The table below lists the density of states near the Fermi level and distance to the site's neighbours of 17 point defects in crystals that contain silicon, all calculated with r2SCAN in GPAW.

```
crystal,crystal structure,defect,DOS within 0.4 eV of the Fermi level (states/eV per atom),mean distance to neighbours (Å)
Mo3Si,Pm-3n,"As-doped, cell of 32 atoms",0.47,2.755
NbReSi,P-62m,16.7% Ge,0.57,2.512
Si2GeC,P3m1,25% B,0.13,2.051
CoSi2,fluorite,25% Ge,0.35,2.357
LaRhSi3,I4mm,16.7% Ga,0.31,2.676
BaAlSi,P-6m2,25% Ga,0.47,2.521
Si3C,C2/m,12.5% B,0.07,1.702
NbSi2,P6_422,"Hf-doped, cell of 27 atoms",0.28,2.745
Si2GeSn,P3m1,25% In,0.15,2.756
Si7Ge,R3,"Sb-doped, cell of 32 atoms",0.15,2.604
WMoSi3Ge,Cm,25% Ga,0.21,2.660
ZrNb3Si2C6,P3m1,16.7% N,0.38,1.790
PdPt3Si2Ge2,Pm,25% Al,0.23,2.663
LaTi3Si4,Pm,25% Sb,0.59,2.909
WSiGe,I4mm,11.1% In,0.21,2.750
WSiC2,P3m1,25% In,0.27,2.189
Hf2SiC,Imm2,25% Sn,0.59,2.370
```

No crystal here exceeds LaTi3Si4 with 25% Sb in distance to the site's neighbours, which reaches 2.909 Å, and none falls below Si3C with 12.5% B, at 1.702 Å. In this table, the distance to the site's neighbours and the density of states near the Fermi level show no clear relation to each other. As-doped Mo3Si and WSiGe with 11.1% In are a near match in distance to the site's neighbours (2.755 Å and 2.750 Å) but not in density of states near the Fermi level, which is 0.47 states/eV per atom for As-doped Mo3Si and 0.21 states/eV per atom for WSiGe with 11.1% In. If we separate the 5 crystals that contain carbon from the rest, the mean distance to the site's neighbours comes to 2.020 Å for that group and 2.659 Å for the others.